Calculated mean nearest-neighbour distance and electron affinity for a set of films that contain tin

The mean nearest-neighbour distance and electron affinity shown below for 12 films that contain tin were calculated with PBEsol, with every run done in VASP 6.6.1.

| crystal | crystal structure | film | mean nearest-neighbour distance (Å) | electron affinity (eV) |
|---|---|---|---|---|
| Mg2ZnSnO4(110) | – | 8 Å, Sn at the surface | 2.1048 | 2.799 |
| Sn4PbSe5(100) | I4/mmm | 8.5 Å | 2.7885 | 3.873 |
| SnC(11-20) | P3m1 | 3.5 Å | 1.8446 | 3.880 |
| Ge4SnTe4S(11-20) | R3m | 4.2 Å | 2.6670 | 3.948 |
| PbSnS2(010) | Amm2 | 8.1 Å | 2.6172 | 4.203 |
| SrSnS2(110) | – | 8 Å, Sn at the surface | 2.7661 | 4.270 |
| OsSnS(100) | Pmn2_1 | 6.1 Å | 2.3634 | 4.310 |
| Hf3Sn3S10O2(110) | – | 8 Å, O at the surface | 2.3160 | 5.121 |
| MgSnO3(001) | C2/m | 18.1 Å | 1.9652 | 5.147 |
| Hf3Sn3Se4O8(010) | – | 7 Å, Se at the surface | 2.1439 | 5.246 |
| TiSnS4(110) | Imma | 5.0 Å | 2.3426 | 5.289 |
| Na2CdSnS4(001) | I-42m | 16.4 Å | 2.5673 | 5.605 |

The largest mean nearest-neighbour distance in the table, 2.7885 Å, is found for Sn4PbSe5(100). At the other end, SnC(11-20) has the smallest mean nearest-neighbour distance, 1.8446 Å. Across the table, the mean nearest-neighbour distance does not follow the electron affinity in any obvious way. Compare SnC(11-20) (electron affinity 3.880 eV, mean nearest-neighbour distance 1.8446 Å) with Ge4SnTe4S(11-20) (electron affinity 3.948 eV, mean nearest-neighbour distance 2.6670 Å). The electron affinity nearly agrees, while the mean nearest-neighbour distance does not.